## Screening results: density of states near the Fermi level and work function for films with (010) faces that contain niobium

Here are 13 films with (010) faces that contain niobium with their density of states near the Fermi level and work function. Every value was computed with PBE, and the runs were done in SIESTA. We took structures that had already been relaxed with PBEsol.

```
crystal	crystal structure	film	DOS within 0.2 eV of the Fermi level (states/eV per atom)	work function (eV)
TaNb2CN2(010)	Imm2	8.8 Å	0.42	2.933
Hf2TiNbC4(010)	C2/m	7.9 Å	0.33	3.373
TiNbGe2(010)	Cmmm	9.4 Å	0.67	3.498
TaNb2WO8(010)	Cmm2	10.5 Å	0.40	3.955
NbMo(010)	Cmmm	9.1 Å	0.89	4.108
TaNbAl6(010)	C2/m	5.7 Å	0.67	4.109
NbW4(010)	Fmmm	4.5 Å	1.04	4.238
TaNb(010)	Cmmm	7.0 Å	1.30	4.253
TiNbO4(010)	Pnc2	4.7 Å	0.54	4.309
NbPt2(010)	Immm	7.9 Å	0.71	4.365
TaNbAsP(010)	Imm2	8.5 Å	0.70	4.415
NbVO4(010)	P2_1/c	9.4 Å	0.40	5.243
NbVS4(010)	Cmmm	16.6 Å	0.61	5.366
```

Sorting by work function leaves the density of states near the Fermi level without a clear pattern. Splitting the table helps here: crystals that contain oxygen (3 of them) average 0.45 states/eV per atom in density of states near the Fermi level, the remaining ones 0.73 states/eV per atom.